I calculated the band gap and mean nearest-neighbour distance of 15 crystals with the wurtzite structure with r2SCAN+rVV10, using the unnamed plane-wave code, and the values are collected in the table below. Unlike the other columns, the mean atomic mass needs no calculation. The formula determines it.

| crystal | mean atomic mass (u) | band gap (eV) | mean nearest-neighbour distance (Å) |
|---|---|---|---|
| BN | 12.41 | 5.693 | 1.5595 |
| MgO | 20.15 | 4.169 | 1.9670 |
| AlN | 20.49 | 4.868 | 1.8858 |
| MgS | 28.18 | 4.115 | 2.4436 |
| AlP | 28.98 | 2.257 | 2.3660 |
| ZnO | 40.69 | 1.192 | 1.9645 |
| GaN | 41.87 | 2.356 | 1.9416 |
| ZnS | 48.72 | 2.777 | 2.3247 |
| GaP | 50.35 | 1.731 | 2.3514 |
| SiGe | 50.36 | 0.610 | 2.3906 |
| SnC | 65.36 | 1.186 | 2.1768 |
| CdS | 72.23 | 1.607 | 2.5324 |
| GaAs | 72.32 | 1.035 | 2.4421 |
| InP | 72.90 | 1.129 | 2.5467 |
| InAs | 94.87 | 0.180 | 2.6314 |

There is a loose tendency for crystals with a higher mean atomic mass to have a smaller band gap. I'd point out ZnS and AlP as a counterexample. ZnS has a mean atomic mass of 48.72 u and AlP one of 28.98 u, while their band gaps are 2.777 eV and 2.257 eV, so the band gap of ZnS is larger. BN comes out on top in band gap at 5.693 eV, while InAs sits at the bottom with 0.180 eV.